Computed effective hole mass, volume per atom and band gap of selected crystals that contain oxygen

Using CP2K 2026.2 with PBE+D3(BJ), the effective hole mass, volume per atom and band gap of 9 crystals that contain oxygen were calculated, and they are listed in the following table. The mean atomic mass in the table is not a calculated result but follows directly from the formula.

```
crystal     structure  hole mass (mₑ)  mean atomic mass (u)  volume per atom (Å³)  band gap (eV)
Bi2O3           P-3m1             1.1                    93                15.797           0.95
AlInCdO4          R3m             2.8                    45                12.500           0.96
LiBiO2           R-3m             1.1                    62                13.511           1.13
MgCdSn2O6          R3             2.2                    47                12.543           1.47
Na2Bi2SeO3       Imm2             0.9                    74                20.811           1.53
MgGeO2         P2_1/m             1.0                    32                13.822           1.96
AlGa2InO6          R3             1.7                    38                10.309           2.42
AlGa3O6            Cm             3.9                    33                10.586           2.51
CaH2O2          P-3m1             1.3                    15                10.669           4.25
```

The largest effective hole mass belongs to AlGa3O6, at 3.9 mₑ, while Na2Bi2SeO3 has the smallest, at 0.9 mₑ. Crystals with a larger effective hole mass mostly have a smaller volume per atom. Compared with AlGa2InO6, AlInCdO4 has a larger effective hole mass (2.8 mₑ against 1.7 mₑ) but a larger volume per atom (12.500 Å³ against 10.309 Å³), which runs against the trend. The tendency also fails for MgCdSn2O6 and CaH2O2. Although MgCdSn2O6 has the larger effective hole mass, 2.2 mₑ against 1.3 mₑ for CaH2O2, its volume per atom of 12.543 Å³ is larger than that of CaH2O2, which is 10.669 Å³. As is usual for PBE+D3(BJ), the calculated band gaps are likely smaller than measured ones.